### Computed values of mean nearest-neighbour distance and surface energy across films with (100) faces that contain oxygen

The following table contains 19 films with (100) faces that contain oxygen. For each, the mean nearest-neighbour distance and surface energy were computed with MACE-MPA-0 in MACE.

```
crystal,crystal structure,film,mean nearest-neighbour distance (Å),surface energy (J/m²)
ZrTiO4(100),Pmn2_1,5.8 Å,1.86,0.37
ZnO(100),P4_2/mnm,11.1 Å,1.94,0.57
LaCeTeO2(100),I4mm,4.1 Å,2.41,0.59
ZrTi3O8(100),Cmmm,9.9 Å,1.92,0.63
MgGeO3(100),C2/m,11.6 Å,1.88,0.68
LaCuSbO(100),P4/nmm,8.2 Å,2.42,0.70
YClO(100),P4/nmm,5.9 Å,2.35,0.77
TiGeO4(100),P-42_1m,6.8 Å,1.87,0.79
SrCuPbO3(100),Imm2,5.3 Å,2.11,0.81
VO2(100),rutile,6.9 Å,1.86,0.83
SrCu2O3(100),Pmmn,4.0 Å,1.98,0.84
ScPO4(100),I-4,8.6 Å,1.60,0.87
MgZn5O6(100),C2,14.5 Å,1.97,0.95
ThAgPO(100),P4/nmm,4.0 Å,2.35,0.96
HfO2(100),P4_2/nmc,7.1 Å,2.02,0.97
HfSnO4(100),P-42_1m,7.3 Å,2.02,1.10
LaAlO3(100),I4/mcm,10.8 Å,1.99,1.13
NbGaO4(100),Cmmm,13.1 Å,1.90,1.13
SiO2(100),P4_32_12,10.2 Å,1.59,1.79
```

No clear relation between the surface energy and the mean nearest-neighbour distance can be seen in this table. The mean surface energy is 0.60 J/m² for the 3 crystals that contain titanium and 0.92 J/m² for all other crystals in the table.